We consider 9 point defects in crystals that contain antimony. Their maximum shift of a host atom, outward shift of the neighbours and defect formation energy, given in the table, are results of PET-OMat-S calculations carried out in UPET.

<table>
<tr><th>crystal</th><th>crystal structure</th><th>defect</th><th>max. shift of a host atom (Å)</th><th>mean outward shift of neighbours (Å)</th><th>defect formation energy (eV)</th></tr>
<tr><td>InSbSe3</td><td>–</td><td>Sb-on-In antisite, sheet, cell of 20 atoms</td><td>0.1</td><td>0.1</td><td>0.51</td></tr>
<tr><td>Bi3SbTe6</td><td>–</td><td>Te-on-Bi antisite (site 1 of 3), sheet, cell of 20 atoms</td><td>0.3</td><td>0.0</td><td>1.08</td></tr>
<tr><td>RbGaSbH</td><td>P3m1</td><td>Ga-on-Sb antisite, cell of 36 atoms</td><td>0.2</td><td>-0.1</td><td>1.38</td></tr>
<tr><td>AlIn2Sb2P</td><td>P3m1</td><td>In vacancy (next to 1 P and 3 Sb), cell of 23 atoms</td><td>0.5</td><td>-0.4</td><td>1.75</td></tr>
<tr><td>AlGaSbP</td><td>Pmm2</td><td>Sb vacancy, cell of 31 atoms</td><td>0.7</td><td>-0.4</td><td>1.89</td></tr>
<tr><td>Al3InSb4</td><td>P-43m</td><td>Al-on-Sb antisite, cell of 32 atoms</td><td>0.2</td><td>-0.1</td><td>1.97</td></tr>
<tr><td>Hf2GaSb3</td><td>P-4m2</td><td>Sb vacancy (8-fold site), cell of 23 atoms</td><td>0.2</td><td>-0.1</td><td>1.98</td></tr>
<tr><td>AlGa2Sb3</td><td>P3m1</td><td>Sb vacancy (next to 4 Ga), cell of 23 atoms</td><td>0.8</td><td>-0.2</td><td>2.56</td></tr>
<tr><td>Y2CuAuSb4</td><td>P-4m2</td><td>Cu-on-Y antisite, cell of 32 atoms</td><td>0.2</td><td>0.0</td><td>3.57</td></tr>
</table>

A general tendency may be observed here: the larger the maximum shift of a host atom, the smaller, as a rule, the outward shift of the neighbours. One exception is the Te-on-Bi antisite in Bi3SbTe6. Its maximum shift of a host atom of 0.3 Å exceeds the 0.2 Å of the Ga-on-Sb antisite in RbGaSbH, while its outward shift of the neighbours, at 0.0 Å, is larger than that of the Ga-on-Sb antisite in RbGaSbH, at -0.1 Å. If we separate the 4 crystals that contain aluminium from the rest, we find a mean maximum shift of a host atom of 0.6 Å for them and of 0.2 Å for the others. The maximum shift of a host atom ranges from 0.1 Å for the Sb-on-In antisite in InSbSe3 to 0.8 Å for the Sb vacancy in AlGa2Sb3.